### Crystals that contain oxygen, calculated density of states near the Fermi level, Young's modulus and band gap

Calculated with PBEsol in the unnamed code: density of states near the Fermi level, Young's modulus and band gap for 9 crystals that contain oxygen.

```
crystal             DOS within 0.2 eV of the Fermi level (states/eV per atom)  Young's modulus (GPa)  band gap (eV)
KSrTi2O6 (P4/mmm)                                                       0.448                    260            0.0
Ba2AlRuO6 (Fm-3m)                                                       0.252                    251            0.0
NbRuO4 (Cmmm)                                                           0.682                    215            0.0
Ba2TaSbO6 (P4/mmm)                                                      0.117                    168            0.0
MgSc3O (Pm-3m)                                                          0.558                    160            0.0
Ca2Cr2O5 (P4/mmm)                                                       0.599                    146            0.0
La2TiRuO6 (P4/mmm)                                                      0.290                    130            0.0
Th2BiIO2 (P4mm)                                                         0.085                    118            0.0
La3ZrO (Pm-3m)                                                          1.018                     84            0.0
```

Sorting by Young's modulus gives no clear trend in density of states near the Fermi level. Young's modulus spans from 84 GPa for La3ZrO to 260 GPa for KSrTi2O6.